# Table of films that contain ruthenium with surface energy and mean nearest-neighbour distance

This table holds surface energy and mean nearest-neighbour distance of 13 films that contain ruthenium. None of it is measured. I calculated everything with PBE in CP2K 2026.2.

| crystal | crystal structure | film | surface energy (J/m²) | mean nearest-neighbour distance (Å) |
|---|---|---|---|---|
| IrRu(11-20) | WC type | 9.6 Å | 3.3 | 2.619 |
| RhRu(11-20) | R-3m | 5.3 Å | 2.7 | 2.571 |
| TaRu3(111) | Cu3Au type | 4.5 Å | 2.3 | 2.567 |
| AlRu(110) | CsCl type | 12.6 Å | 2.3 | 2.595 |
| Al2NiRu(110) | P4/mmm | 10.5 Å | 2.0 | 2.515 |
| RuAs2(100) | Pnnm | 5.4 Å | 1.9 | 2.388 |
| Al4RuOs(100) | C2/m | 12.5 Å | 1.8 | 2.604 |
| Hf2NiRu(110) | Heusler | 11.4 Å | 1.8 | 2.703 |
| Al4CoRu(11-20) | R-3m | 6.1 Å | 1.5 | 2.433 |
| RuGe(001) | P2_13 | 4.8 Å | 1.2 | 2.425 |
| BaRu2As2(101) | I4/mmm | 11.9 Å | 1.2 | 2.633 |
| NbRuO4(100) | Cmmm | 9.7 Å | 1.1 | 1.965 |
| LaPdRuSn2(100) | I-4m2 | 8.9 Å | 0.9 | 2.702 |

Of all entries, Hf2NiRu(110) has the largest mean nearest-neighbour distance (2.703 Å) and NbRuO4(100) the smallest (1.965 Å). The surface energy and the mean nearest-neighbour distance show no clear connection here.